# Results for point defects in crystals that contain oxygen: maximum gap near the Fermi level and defect formation energy

Listed are 11 point defects in crystals that contain oxygen with their maximum gap near the Fermi level and defect formation energy, each calculated with PBEsol in Quantum ESPRESSO 7.5.

```json
[
  {"crystal": "Zr3TiO8", "crystal structure": "I-42m", "defect": "Zr interstitial, cell of 25 atoms", "max. gap near the Fermi level (eV)": 2.12, "defect formation energy (eV)": 1.709},
  {"crystal": "SrTiO3", "crystal structure": "Amm2", "defect": "Ti vacancy, cell of 29 atoms", "max. gap near the Fermi level (eV)": 2.33, "defect formation energy (eV)": 15.439},
  {"crystal": "ZnCdSn2O6", "crystal structure": "R3", "defect": "Zn-on-Cd antisite, cell of 40 atoms", "max. gap near the Fermi level (eV)": 1.20, "defect formation energy (eV)": -0.328},
  {"crystal": "Bi2SO2", "crystal structure": "P-3m1", "defect": "Bi interstitial, cell of 31 atoms", "max. gap near the Fermi level (eV)": 0.25, "defect formation energy (eV)": 4.233},
  {"crystal": "W3MoO12", "crystal structure": "P4", "defect": "Mo-on-W antisite (site 3 of 3), cell of 32 atoms", "max. gap near the Fermi level (eV)": 0.70, "defect formation energy (eV)": 0.799},
  {"crystal": "NaCoO2", "crystal structure": "R-3m", "defect": "H interstitial, cell of 29 atoms", "max. gap near the Fermi level (eV)": 0.58, "defect formation energy (eV)": 1.585},
  {"crystal": "Si2GeO6", "crystal structure": "C2", "defect": "Si-on-Ge antisite, cell of 36 atoms", "max. gap near the Fermi level (eV)": 4.84, "defect formation energy (eV)": -3.629},
  {"crystal": "Zr2HfTiO8", "crystal structure": "I-4", "defect": "O vacancy (3-fold site), cell of 23 atoms", "max. gap near the Fermi level (eV)": 2.35, "defect formation energy (eV)": 5.884},
  {"crystal": "HfTiGe2O8", "crystal structure": "Immm", "defect": "O vacancy (next to 2 Ge and 1 Ti), cell of 35 atoms", "max. gap near the Fermi level (eV)": 0.64, "defect formation energy (eV)": 4.431},
  {"crystal": "Mg2Zn3O5", "crystal structure": "Imm2", "defect": "O vacancy (site 1 of 3), cell of 29 atoms", "max. gap near the Fermi level (eV)": 1.64, "defect formation energy (eV)": 4.791},
  {"crystal": "Sc2GaInO6", "crystal structure": "R3", "defect": "Sc vacancy (site 1 of 2), cell of 39 atoms", "max. gap near the Fermi level (eV)": 3.45, "defect formation energy (eV)": 13.483}
]
```

No clear relation between maximum gap near the Fermi level and defect formation energy emerges from the table. The maximum gap near the Fermi level hardly separates the Ti vacancy in SrTiO3 from the O vacancy in Zr2HfTiO8, at 2.33 eV and 2.35 eV, while the defect formation energy does, at 15.439 eV and 5.884 eV.

The defects carry no charge, and their energies assume exchange of atoms with the pure elements.